### Table of gap between filled and empty levels and maximum shift of a host atom, point defects in crystals that contain cadmium

Scope: 10 point defects in crystals that contain cadmium. Quantities: gap between filled and empty levels and maximum shift of a host atom. All were calculated with PBE in the unnamed code.

| crystal | crystal structure | defect | gap between filled and empty levels (eV) | max. shift of a host atom (Å) |
|---|---|---|---|---|
| Zn5Cd2O7 | R3m | O vacancy (site 6 of 7), cell of 41 atoms | 0.502 | 0.441 |
| Cd2TeSe | P3m1 | Se vacancy, cell of 35 atoms | 0.811 | 0.848 |
| Cd8TeSe3S4 | Pm | S-on-Se antisite (site 3 of 3), cell of 32 atoms | 0.162 | 0.080 |
| CdCu2SnS4 | I-42m | Cd-on-S antisite, cell of 32 atoms | 0.000 | 0.608 |
| Zn5CdO6 | P3m1 | Zn interstitial, cell of 37 atoms | 0.000 | 1.406 |
| MgCdSe2 | R3m | Se vacancy (next to 3 Cd and 1 Mg), cell of 27 atoms | 1.653 | 0.618 |
| Cd3Hg2SeS4 | R3m | S interstitial, cell of 31 atoms | 0.023 | 1.529 |
| Cd5SeS4 | R3m | S vacancy (site 1 of 4), cell of 29 atoms | 0.986 | 0.584 |
| ZnCdO2 | Cm | Cd vacancy, +3% biaxial strain in the (10-10) plane, cell of 35 atoms | 0.000 | 0.262 |
| ZnCd3Te2Se2 | P3m1 | Cd-on-Se antisite (next to 1 Cd and 3 Zn), cell of 32 atoms | 0.171 | 0.337 |

The maximum shift of a host atom ranges from 0.080 Å for the S-on-Se antisite in Cd8TeSe3S4 to 1.529 Å for the S interstitial in Cd3Hg2SeS4. Knowing the maximum shift of a host atom of a crystal in this table does not help predict its gap between filled and empty levels. A similar maximum shift of a host atom does not mean a similar gap between filled and empty levels. The Cd-on-S antisite in CdCu2SnS4 and the Se vacancy in MgCdSe2 show 0.608 Å and 0.618 Å, but 0.000 eV and 1.653 eV.